For 11 crystals that contain bromine we computed the densities of states near the Fermi level at the PBE level in SIESTA. The results are given in the following table. All calculations start from structures relaxed with PBEsol. We list the mean atomic mass for reference. It is taken from the formula rather than computed.

```
crystal	structure	DOS within 0.2 eV of the Fermi level (states/eV per atom)	mean atomic mass (u)
FeNiSbBr	P3m1	1.27	79.1
CsCuBrCl2	Cmcm	1.12	69.5
AgHgBrCl	P3m1	0.86	106.0
Ti2SnBrN3	P4/mmm	0.45	48.1
SrHfBr2	P-3m1	0.45	106.5
Y3Si2Br	P-3m1	0.32	67.1
In2BiBr	Imm2	0.29	129.6
LiAlPBr	P6_3mc	0.29	36.2
Ag5Br2N	R-3m	0.21	89.1
Ag5AsBr2	R-3m	0.18	96.8
Ag5PBr2	R-3m	0.14	91.3
```

For the density of states near the Fermi level, the range runs from 0.14 states/eV per atom for Ag5PBr2 up to 1.27 states/eV per atom for FeNiSbBr. For this set of crystals, knowing the mean atomic mass tells us little about the density of states near the Fermi level.